# Density, minimum direct gap and lattice parameter c of crystals with the wurtzite structure

This table contains 6 crystals with the wurtzite structure. Their density, minimum direct gap and lattice parameter c were computed with r2SCAN+D3(BJ) in VASP.

<table>
<tr><th>crystal</th><th>density (g/cm³)</th><th>minimum direct gap (eV)</th><th>c (Å)</th></tr>
<tr><td>InSb</td><td>5.7</td><td>0.146</td><td>7.572</td></tr>
<tr><td>GaSb</td><td>5.6</td><td>0.446</td><td>7.095</td></tr>
<tr><td>CdS</td><td>4.8</td><td>1.653</td><td>6.745</td></tr>
<tr><td>AlSb</td><td>4.2</td><td>1.418</td><td>7.150</td></tr>
<tr><td>MgO</td><td>2.9</td><td>4.270</td><td>4.959</td></tr>
<tr><td>BeS</td><td>2.4</td><td>5.660</td><td>5.637</td></tr>
</table>

In most cases, the minimum direct gap is smaller where the density is higher. The tendency is not followed by CdS and AlSb. Although the density of CdS is higher (4.8 g/cm³ against 4.2 g/cm³), its minimum direct gap is larger than that of AlSb (1.653 eV against 1.418 eV). Values of minimum direct gap extend from 0.146 eV, calculated for InSb, up to 5.660 eV, calculated for BeS.